**Change in volume per atom and substitution energy of bromine-doped crystals that contain selenium**

For 8 bromine-doped crystals that contain selenium I ran MACE-MPA-0 calculations in MACE to get the change in volume per atom and substitution energy. The values are in the table.

```
crystal       crystal structure                                                                defect  change in volume (%)  substitution energy (eV)
Sb4Te3Se3                   P-1                                            Br-doped, cell of 30 atoms                   2.9                      -0.6
BaCu2Se2                 I4/mmm                                            Br-doped, cell of 25 atoms                   2.2                      -0.1
Ag2HgSnSe2S2                 C2                                            Br-doped, cell of 32 atoms                   2.2                      -0.5
Hg2SeS                     P3m1                                            Br-doped, cell of 36 atoms                   1.2                      -0.5
Ga2CuAsSe2                I-4m2                                            Br-doped, cell of 30 atoms                   1.2                       0.2
Mg3SeS2                    C2/m   Br-doped, +2% biaxial strain in the (11-20) plane, cell of 24 atoms                   0.9                       1.0
Zn2CdSeS2                  Imm2                                            Br-doped, cell of 30 atoms                   0.4                       0.1
MgZnSe2                    P3m1  Br-doped, −0.8% biaxial strain in the (0001) plane, cell of 36 atoms                   0.0                       0.1
```

The change in volume per atom runs from 0.0 % for Br-doped MgZnSe2 up to 2.9 % for Br-doped Sb4Te3Se3. As a rough rule, a higher substitution energy comes with a smaller change in volume per atom in these crystals. One exception is Br-doped Mg3SeS2: its substitution energy is higher than that of Br-doped MgZnSe2 (1.0 eV against 0.1 eV), yet its change in volume per atom is larger (0.9 % against 0.0 %).

All defects are neutral, and the energies are for atoms exchanged with the pure elements.